Volume per atom and extinction coefficient at 193 nm of crystals that contain bismuth

We calculated the volume per atom and extinction coefficient at 193 nm of 16 crystals that contain bismuth with PBEsol, running the calculations in VASP. The table gathers the results.

| crystal | volume per atom (Å³) | extinction coefficient at 193 nm |
|---|---|---|
| Li3BiO4 (I-43m) | 10.25 | 1.5 |
| Li2TaBiO6 (R3) | 11.05 | 1.2 |
| Ti3Bi4O12 (I4/mmm) | 12.40 | 2.3 |
| CaTa2Bi2O9 (I4/mmm) | 13.20 | 1.9 |
| Bi2TeO6 (Cmce) | 13.40 | 1.4 |
| Ta2PbBi2O9 (I4/mmm) | 13.44 | 2.3 |
| BaTa2Bi2O9 (I4/mmm) | 13.58 | 1.9 |
| Ba2TaBiO6 (C2/m) | 15.67 | 1.3 |
| Ba2TaBiO6 (R-3) | 15.67 | 1.3 |
| BaSrBi2O6 (Cm) | 15.96 | 1.3 |
| SrBi2O6 (P-31m) | 16.02 | 0.7 |
| CaMg2BiN (P4/mmm) | 18.92 | 2.1 |
| ScAg2BiS4 (P2/m) | 19.97 | 1.9 |
| CuSiBiS (R3m) | 22.54 | 2.2 |
| AgAuBi8 (C222) | 29.04 | 2.0 |
| Bi2Te3 (I4_1md) | 36.05 | 1.7 |

Plotting extinction coefficient at 193 nm against volume per atom for these crystals would give no clear trend. Bi2TeO6 and Ta2PbBi2O9 have nearly the same volume per atom, 13.40 Å³ and 13.44 Å³, but clearly different extinction coefficient at 193 nm: 1.4 against 2.3. Group the crystals by whether they contain oxygen. The 11 that do have a mean extinction coefficient at 193 nm of 1.6, the others one of 2.0.